The table below gives the Fermi velocity and net spin moment per atom of 20 crystals of three elements. All values come from LDA calculations carried out in SIESTA.

| crystal | mean Fermi velocity (×10⁵ m/s) | net moment per atom (μB) |
|---|---|---|
| MnZnS2 (P4/mmm) | 5.482 | 1.0 |
| CoNi2Cu (P2/m) | 2.354 | 0.6 |
| MnFe2Ni (P2/m) | 2.443 | 0.4 |
| MnCoNi2 (Pmmm) | 1.807 | 0.9 |
| CdCoS2 (R3m) | 3.371 | 0.2 |
| VPtSi (half-Heusler) | 1.739 | 0.3 |
| VMn2Si (Heusler) | 2.529 | 0.0 |
| Mn2AlCu (Pmmm) | 2.597 | 1.1 |
| In2CoNi (P4/mmm) | 4.159 | 0.1 |
| CoNi2Pd (R3m) | 2.870 | 0.8 |
| ScCrGa2 (P4/mmm) | 2.884 | 0.6 |
| FeNiPt (P3m1) | 4.023 | 1.2 |
| MnNi2Pd (R3m) | 2.433 | 0.2 |
| Fe2NiIr (P2/m) | 2.527 | 1.1 |
| Fe2PdPt (Pmmm) | 4.429 | 1.6 |
| TiCo2Sn (Heusler) | 1.833 | 0.3 |
| FeNiPd2 (P2/m) | 2.997 | 1.1 |
| CdCoO2 (P-4m2) | 1.571 | 0.8 |
| FeCoNi (Imm2) | 2.237 | 1.5 |
| CaCrO2 (P4/mmm) | 2.940 | 0.4 |

Fe2PdPt shows the largest net spin moment per atom in the table (1.6 μB), while VMn2Si shows the smallest (0.0 μB). Knowing the net spin moment per atom of a crystal in this table tells little about its Fermi velocity. If we separate the 6 crystals that contain iron from the rest, their mean net spin moment per atom is 1.2 μB, against 0.5 μB for the remainder.